**Calculated work function, density of states near the Fermi level and mean nearest-neighbour distance of films that contain aluminium**

Calculations with PBEsol in GPAW 26.7.0 were carried out for 8 films that contain aluminium, and the resulting work function, density of states near the Fermi level and mean nearest-neighbour distance are tabulated below.

| crystal | crystal structure | film | work function (eV) | DOS within 0.2 eV of the Fermi level (states/eV per atom) | mean nearest-neighbour distance (Å) |
|---|---|---|---|---|---|
| SrAlGa(11-20) | P-6m2 | 8.7 Å | 3.6 | 0.8 | 2.820 |
| SrAl4(100) | I4/mmm | 11.0 Å | 3.7 | 0.4 | 2.784 |
| NaAlGe(100) | P4/nmm | 12.4 Å | 3.3 | 0.1 | 2.741 |
| Al3Rh(110) | P4/mmm | 6.0 Å | 4.6 | 0.6 | 2.599 |
| La2Al6CoCu(100) | – | 8 Å, Co at the surface | 3.9 | 0.7 | 2.543 |
| Al4Co3Ru(110) | P4/mmm | 4.1 Å | 4.8 | 1.6 | 2.448 |
| AlCo(001) | P2_13 | 4.5 Å | 4.2 | 0.7 | 2.339 |
| AlFe2B2(100) | Cmmm | 8.7 Å | 5.0 | 0.7 | 1.976 |

A tendency can be seen in the table: where the mean nearest-neighbour distance is larger, the work function is usually smaller. If SrAlGa(11-20) is compared with NaAlGe(100), the tendency is seen to be reversed. The mean nearest-neighbour distance of SrAlGa(11-20) (2.820 Å) is larger than that of NaAlGe(100) (2.741 Å), whereas its work function (3.6 eV) is larger than that of NaAlGe(100) (3.3 eV). The largest mean nearest-neighbour distance in the table is found for SrAlGa(11-20), at 2.820 Å, and the smallest mean nearest-neighbour distance for AlFe2B2(100), at 1.976 Å.